The table lists the minimum direct gaps of 15 crystals that contain hafnium, calculated with LDA in ABINIT. The calculations used structures relaxed at the PBEsol level. The mean atomic mass is not a calculated quantity. It follows directly from the chemical formula.

```json
[
  {"crystal": "BaHf2PbO6", "structure": "P4/mmm", "minimum direct gap (eV)": 3.48, "mean atomic mass (u)": 79.8},
  {"crystal": "HfSeO", "structure": "half-Heusler", "minimum direct gap (eV)": 0.92, "mean atomic mass (u)": 91.2},
  {"crystal": "HfTiPb2O6", "structure": "Pmm2", "minimum direct gap (eV)": 2.33, "mean atomic mass (u)": 73.7},
  {"crystal": "HfGeO4", "structure": "Cmmm", "minimum direct gap (eV)": 1.54, "mean atomic mass (u)": 52.5},
  {"crystal": "HfTiSn2O6", "structure": "P4/mmm", "minimum direct gap (eV)": 1.14, "mean atomic mass (u)": 56.0},
  {"crystal": "KBaHfNbO6", "structure": "F-43m", "minimum direct gap (eV)": 2.39, "mean atomic mass (u)": 54.4},
  {"crystal": "HfTi2Pb3O9", "structure": "Pm", "minimum direct gap (eV)": 2.19, "mean atomic mass (u)": 69.3},
  {"crystal": "Ba2HfTiO6", "structure": "Pmm2", "minimum direct gap (eV)": 2.62, "mean atomic mass (u)": 59.7},
  {"crystal": "HfSiO4", "structure": "Cmmm", "minimum direct gap (eV)": 1.78, "mean atomic mass (u)": 45.1},
  {"crystal": "Ba2HfPbO6", "structure": "P4/mmm", "minimum direct gap (eV)": 1.57, "mean atomic mass (u)": 75.6},
  {"crystal": "ZrHf3O8", "structure": "P-42m", "minimum direct gap (eV)": 4.42, "mean atomic mass (u)": 62.9},
  {"crystal": "Sr2HfTiO6", "structure": "Fm-3m", "minimum direct gap (eV)": 2.50, "mean atomic mass (u)": 49.8},
  {"crystal": "HfZn2SnO6", "structure": "R3", "minimum direct gap (eV)": 2.69, "mean atomic mass (u)": 52.4},
  {"crystal": "HfO2", "structure": "I4_1/amd", "minimum direct gap (eV)": 4.62, "mean atomic mass (u)": 70.2},
  {"crystal": "HfAl2PbO6", "structure": "P4/mmm", "minimum direct gap (eV)": 3.00, "mean atomic mass (u)": 53.6}
]
```

Within this table, minimum direct gap does not follow mean atomic mass in any evident way.